# Calculated values of minimum direct gap, elastic constant C13 and Young's modulus, crystals that contain tellurium

The table lists the minimum direct gap, elastic constant C13 and Young's modulus of 9 crystals that contain tellurium, calculated with PBEsol in Quantum ESPRESSO 7.5.

| crystal | minimum direct gap (eV) | C13 (GPa) | Young's modulus (GPa) |
|---|---|---|---|
| Al2PbTe4 (I422) | 0.9 | 19.6 | 41.6 |
| LiYTe2 (R-3m) | 2.0 | 20.7 | 55.6 |
| LiGaTe2 (I-42d) | 1.7 | 26.3 | 33.2 |
| MgCdTe2 (R3m) | 1.3 | 26.7 | 34.4 |
| Mg3Te2Se (I-4m2) | 2.1 | 34.5 | 33.9 |
| SnPbTe2 (R-3m) | 0.2 | 35.3 | 73.5 |
| ZnCd2Te3 (I-4m2) | 0.7 | 38.4 | 43.9 |
| Zn5Te4Se (I-4) | 1.2 | 41.6 | 64.5 |
| Al2TeC (I-42d) | 0.6 | 77.7 | 133.8 |

The minimum direct gap mostly decreases as the Young's modulus increases, with some exceptions. Compare LiYTe2 and Al2PbTe4: the Young's modulus is 55.6 GPa for LiYTe2 and 41.6 GPa for Al2PbTe4, so LiYTe2 has the higher Young's modulus. Its minimum direct gap is nevertheless larger, at 2.0 eV against 0.9 eV.

Likewise, Zn5Te4Se has a higher Young's modulus than ZnCd2Te3 (64.5 GPa and 43.9 GPa), while its minimum direct gap of 1.2 eV is larger than the 0.7 eV found for ZnCd2Te3. The largest and smallest values of minimum direct gap are found for Mg3Te2Se (2.1 eV) and SnPbTe2 (0.2 eV) respectively.